# Crystals of two elements: volume per atom and shear modulus

The table below lists the volume per atom and shear modulus of 10 crystals of two elements, all calculated at the PBEsol+D3(BJ) level with SIESTA.

```
crystal    structure  volume per atom (Å³)  shear modulus (GPa)
AlSb     zinc blende                  28.7                 29.4
InSe             R3m                  28.2                 17.4
MgF2        fluorite                   9.9                 30.0
NaBr       rock salt                  24.5                 14.8
HgS      zinc blende                  25.2                 12.8
CaF2        fluorite                  13.0                 44.8
CdTe        wurtzite                  33.2                 11.7
GaAs            Pa-3                  20.5                 45.3
InAs            Pa-3                  25.2                 26.3
SrF2        fluorite                  15.5                 38.5
```

At 33.2 Å³, the volume per atom of CdTe is the largest in the table, whereas that of MgF2, at 9.9 Å³, is the smallest. There is a general tendency for the volume per atom to be smaller in those crystals whose shear modulus is higher. The tendency does not hold for AlSb and NaBr. Although the shear modulus of AlSb is higher (29.4 GPa as against 14.8 GPa), its volume per atom of 28.7 Å³ is larger than the 24.5 Å³ of NaBr. Down the group, the volume per atom increases steadily: MgF2 9.9 Å³, CaF2 13.0 Å³, SrF2 15.5 Å³.